This table collects 12 crystals of space group Imm2 together with their density and mean nearest-neighbour distance. The values come from calculations with SevenNet-l3i5+D3(BJ), run in SevenNet 0.13.0. One column is different from the rest: the mean atomic mass follows from the formula and is not a calculated result.

\begin{tabular}{lrrr}
\hline
crystal & density (g/cm³) & mean nearest-neighbour distance (Å) & mean atomic mass (u) \\
\hline
YScAl3N5 & 4.595 & 2.0652 & 28 \\
ZrSi2GeO8 & 4.996 & 1.8109 & 29 \\
SiGeSn2O8 & 6.109 & 1.8683 & 39 \\
SrCaZr2O6 & 4.921 & 2.1631 & 41 \\
YScInN3 & 6.254 & 2.2931 & 48 \\
Zn2CdO3 & 5.974 & 2.0227 & 49 \\
Mg5TeSe3S & 3.266 & 2.5515 & 52 \\
GaIn2N3 & 6.619 & 2.0327 & 57 \\
In7As3P3N & 5.405 & 2.5067 & 81 \\
TaNbP2 & 8.971 & 2.5085 & 84 \\
MgZnHgTe3 & 5.794 & 2.7203 & 112 \\
Al2GaBi3 & 6.409 & 2.7563 & 125 \\
\hline
\end{tabular}

As a general tendency, the mean nearest-neighbour distance is larger where the mean atomic mass is higher. Here is one case that does not fit: the mean atomic mass is 57 u for GaIn2N3 and 48 u for YScInN3, while the mean nearest-neighbour distance is 2.0327 Å for GaIn2N3 and 2.2931 Å for YScInN3, so GaIn2N3 has the smaller mean nearest-neighbour distance of the two. Of all the crystals in the table, Al2GaBi3 has the largest mean nearest-neighbour distance, 2.7563 Å, and ZrSi2GeO8 has the smallest, 1.8109 Å.

A word of caution: whether all of these crystals can be made is not something these calculations can show. Some of them are only on paper.